**A table of formation energy, density of states near the Fermi level and lattice parameter a for crystals of space group Cmm2 that contain carbon**

Each row of the table is one of 9 crystals of space group Cmm2 that contain carbon, and the columns give the formation energy, density of states near the Fermi level and lattice parameter a. These numbers were not measured but calculated, with r2SCAN in VASP.

```
crystal     formation energy (eV/atom)  DOS within 0.2 eV of the Fermi level (states/eV per atom)  a (Å)
Zr3HfGe2C2                     -0.2338                                                        0.8  7.040
Zr3NbGe2C2                     -0.1803                                                        0.5  7.116
Hf3Ge2PbC2                      0.0878                                                        0.5  6.790
TaSi3Ge2C2                      0.2992                                                        0.3  6.206
Si5C3                           0.4901                                                        0.3  5.757
Si3Ge2SnC2                      0.3831                                                        0.2  6.337
Si5GeC2                         0.2973                                                        0.1  6.883
Zr3TaGe2C2                     -0.1775                                                        0.4  7.132
HfSi3Ge2C2                      0.1477                                                        0.2  6.196
```

- Among these crystals, the lattice parameter a is largest for Zr3TaGe2C2, where it reaches 7.132 Å. It is smallest for Si5C3, at 5.757 Å.
- In this table, a larger lattice parameter a mostly comes with a lower formation energy. We should read this as a tendency, since not every pair of crystals follows it.
- One exception is given by Si3Ge2SnC2 and HfSi3Ge2C2, with values of lattice parameter a of 6.337 Å and 6.196 Å and values of formation energy of 0.3831 eV/atom and 0.1477 eV/atom. Here the crystal with the larger lattice parameter a, Si3Ge2SnC2, has the higher formation energy.
- A second exception appears when we compare Zr3TaGe2C2 with Zr3HfGe2C2. The lattice parameter a of Zr3TaGe2C2 is 7.132 Å, against 7.040 Å for Zr3HfGe2C2, yet its formation energy of -0.1775 eV/atom is higher than the -0.2338 eV/atom of Zr3HfGe2C2.
- We can split the table into two groups. The 5 crystals that contain silicon have an average lattice parameter a of 6.276 Å, and the other crystals average 7.019 Å.